### Table of work function and density of states near the Fermi level for films that contain molybdenum

I calculated work function and density of states near the Fermi level for 13 films that contain molybdenum with WC, using SIESTA. The results are collected in the table below. The geometries had been relaxed with PBEsol before I ran these calculations.

| crystal | crystal structure | film | work function (eV) | DOS within 0.2 eV of the Fermi level (states/eV per atom) |
|---|---|---|---|---|
| Ti2TaMo3(010) | Cmmm | 4.6 Å | 4.316 | 1.41 |
| MnMo(010) | Cmmm | 4.2 Å | 4.263 | 1.41 |
| Co3Mo(0001) | P6_3/mmc | 4.0 Å | 4.769 | 1.27 |
| TiMo(110) | CsCl type | 8.8 Å | 4.207 | 1.17 |
| Fe7Mo2(001) | – | 13 Å, Mo at the surface | 4.354 | 0.96 |
| TaW2Mo(001) | C2/c | 6.8 Å | 4.540 | 0.95 |
| Mo2AsP(100) | Pmn2_1 | 8.2 Å | 4.247 | 0.76 |
| WMoC(11-20) | P3m1 | 7.6 Å | 3.956 | 0.70 |
| Mo2N(10-11) | R-3m | 4.9 Å | 3.997 | 0.67 |
| TaMo3N4(10-10) | P-3m1 | 7.4 Å | 4.419 | 0.56 |
| WMoSi4(110) | Cmme | 3.9 Å | 4.940 | 0.52 |
| Fe2MoB4(001) | Immm | 12.5 Å | 4.311 | 0.48 |
| AlMoB(001) | Cmcm | 9.3 Å | 4.165 | 0.43 |

Comparing the work function with the density of states near the Fermi level, I find no consistent pattern. The largest work function in the table belongs to WMoSi4(110) (4.940 eV), the smallest to WMoC(11-20) (3.956 eV). The work function hardly separates Ti2TaMo3(010) from Fe7Mo2(001) (4.316 eV against 4.354 eV). The density of states near the Fermi level, however, does: 1.41 states/eV per atom for Ti2TaMo3(010), 0.96 states/eV per atom for Fe7Mo2(001).